The numbers in this table are calculated, not measured: band gaps for 11 crystals that contain caesium, from HSE06 runs in VASP 6.6.1. Structures come from an earlier relaxation with PBEsol. The mean atomic mass doesn't depend on the calculations at all. It follows from the formula.

| crystal | structure | band gap (eV) | mean atomic mass (u) |
|---|---|---|---|
| CsRbInAgI6 | F-43m | 0.0 | 120.25 |
| Cs2YAgCl6 | P4/mmm | 1.6 | 67.53 |
| Cs4SnTe3S | R3m | 2.2 | 118.36 |
| CsPbBr3 | cubic perovskite | 2.3 | 115.96 |
| CsPbCl3 | R3m | 2.7 | 89.29 |
| Cs2AlInBr4Cl2 | I4/mmm | 2.7 | 79.81 |
| CsCaHfNbO6 | F-43m | 3.8 | 54.04 |
| Cs2NaInCl6 | Fm-3m | 4.6 | 61.63 |
| CsTlSnF6 | P3m1 | 6.3 | 63.33 |
| Cs2NaYCl6 | Fm-3m | 6.6 | 59.04 |
| CsAsF6 | R-3 | 7.9 | 40.23 |

Roughly speaking, band gap runs against mean atomic mass: a higher mean atomic mass mostly goes with a smaller band gap. Compare CsPbBr3 with Cs2YAgCl6: mean atomic mass is 115.96 u and 67.53 u, band gap is 2.3 eV and 1.6 eV. So CsPbBr3 has the higher mean atomic mass but the larger band gap.